For each of 7 sheets that contain selenium, the table gives the ionisation energy and minimum direct gap as calculated with PBEsol in GPAW 26.7.0.

```
crystal      ionisation energy (eV)  minimum direct gap (eV)
Ga3Tl3Se4S2                    5.83                    1.181
Bi2Se2S                        5.95                    1.173
W3MoSe8                        5.20                    1.580
TiSe2                          6.08                    0.749
Sc2TeSeS                       5.59                    1.296
NbSeSCl2                       5.22                    1.443
Ga8Te2Se5S                     5.61                    1.742
```

At 6.08 eV, the ionisation energy of TiSe2 is the highest in the table. The ionisation energy of W3MoSe8, at 5.20 eV, is the lowest. On the whole, a higher ionisation energy goes with a smaller minimum direct gap. Ga8Te2Se5S is an exception: its ionisation energy is higher than that of NbSeSCl2 (5.61 eV against 5.22 eV), yet its minimum direct gap is larger (1.742 eV against 1.443 eV). The ionisation energy of Sc2TeSeS, 5.59 eV, is close to that of Ga8Te2Se5S, 5.61 eV. Their minimum direct gaps, however, are 1.296 eV and 1.742 eV.